Crystals that contain strontium: calculated elastic constant C33, density and elastic constant C44

The entries of the following table give the elastic constant C33, density and elastic constant C44 of 10 crystals that contain strontium, as computed with PET-OMat-S+D3(BJ) in UPET. The mean atomic mass given in the table is not a calculated result but follows directly from the chemical formula.

| crystal | mean atomic mass (u) | C33 (GPa) | density (g/cm³) | C44 (GPa) |
|---|---|---|---|---|
| Cs5Sr2Bi3 (I4/mmm) | 147 | 23.24 | 4.85 | 7.06 |
| Cs2SrZnBr6 (I4/m) | 90 | 35.68 | 4.27 | 6.43 |
| Cs5SrCaP3 (I-4m2) | 89 | 36.28 | 3.91 | 9.47 |
| BaSr2AsP (P4mm) | 84 | 30.36 | 3.46 | 0.69 |
| Sr3Se2S (P-6m2) | 75 | 95.82 | 4.30 | 30.18 |
| SrMgSe2 (R-3m) | 67 | 93.12 | 4.54 | 37.05 |
| K5Sr2As3 (I4/mmm) | 60 | 31.38 | 2.84 | 11.86 |
| BaSrZr2O6 (P4/mmm) | 50 | 312.25 | 5.72 | 77.43 |
| SrAlGeH (P3m1) | 47 | 62.73 | 4.17 | 46.99 |
| SrReH9 (P6_3/mmc) | 26 | 86.57 | 4.83 | 22.66 |

At 77.43 GPa, the elastic constant C44 of BaSrZr2O6 is highest among these crystals, and at 0.69 GPa, that of BaSr2AsP is lowest. The elastic constant C33 and the elastic constant C44 broadly rise together. Where the elastic constant C33 is higher, the elastic constant C44 is usually higher too. The trend does not hold for every pair. For Sr3Se2S the elastic constant C33 is 95.82 GPa, higher than the 62.73 GPa of SrAlGeH, but the elastic constant C44 of Sr3Se2S is 30.18 GPa, which is lower than the 46.99 GPa found for SrAlGeH. Separating the table into the 3 crystals that contain caesium and the rest gives mean values of the elastic constant C44 of 7.65 GPa and 32.41 GPa respectively.